**Volume per atom and effective electron mass across crystals of space group F-43m**

This table holds volume per atom and effective electron mass for 8 crystals of space group F-43m, all calculated in SIESTA at the PBEsol level.

```
crystal     volume per atom (Å³)  electron mass (mₑ)
BaSeO4                      17.9                0.42
SrLaZnSbO6                  12.8                0.25
CsCaHfNbO6                  13.6                0.49
KCaHfNbO6                   13.1                0.46
RbCaHfNbO6                  13.3                0.47
NaCaHfNbO6                  12.9                0.47
MgZnGa4O8                   10.6                0.25
BaTaAlPbO6                  12.3                0.41
```

As a rule, the effective electron mass is larger in crystals whose volume per atom is larger. BaSeO4 and NaCaHfNbO6 break the pattern. Volume per atom: 17.9 Å³ for BaSeO4, 12.9 Å³ for NaCaHfNbO6. Effective electron mass: 0.42 mₑ for BaSeO4, 0.47 mₑ for NaCaHfNbO6, so the effective electron mass of BaSeO4 is smaller. Similar volume per atom does not mean similar effective electron mass. SrLaZnSbO6: 12.8 Å³, 0.25 mₑ. NaCaHfNbO6: 12.9 Å³, 0.47 mₑ.